### Crystals of space group P4/mmm: elastic constant C44, density and volume per atom

Here we look at 12 crystals of space group P4/mmm. The table shows their elastic constant C44, density and volume per atom. We calculated these values with r2SCAN, using VASP.

```
crystal    C44 (GPa)  density (g/cm³)  volume per atom (Å³)
HfCrC2           146             9.65                  11.0
Sr2Ti2O5          74             4.95                  13.1
CaCdO2            66             5.68                  13.5
BaZr2PbO6         76             7.06                  14.6
PdPt              71            16.57                  15.1
Zr2PC             93             5.89                  15.9
MnAl2             67             3.70                  16.3
NbAl             115             5.97                  16.7
HgPt              37            18.51                  17.8
HfTaGe2           41            11.19                  18.7
BaPbO2            36             7.99                  19.6
HgCdSe2           25             8.35                  23.4
```

Which crystal has the highest elastic constant C44? The answer is HfCrC2, with 146 GPa. The lowest elastic constant C44 is found for HgCdSe2, with 25 GPa. The volume per atom and the elastic constant C44 tend to move in opposite directions. Where the volume per atom is larger, the elastic constant C44 is usually lower. A few crystals may not follow this. Not every crystal follows this trend. Compare NbAl with CaCdO2. NbAl has the larger volume per atom of the two, 16.7 Å³ against 13.5 Å³. Yet its elastic constant C44 is higher, 115 GPa against 66 GPa.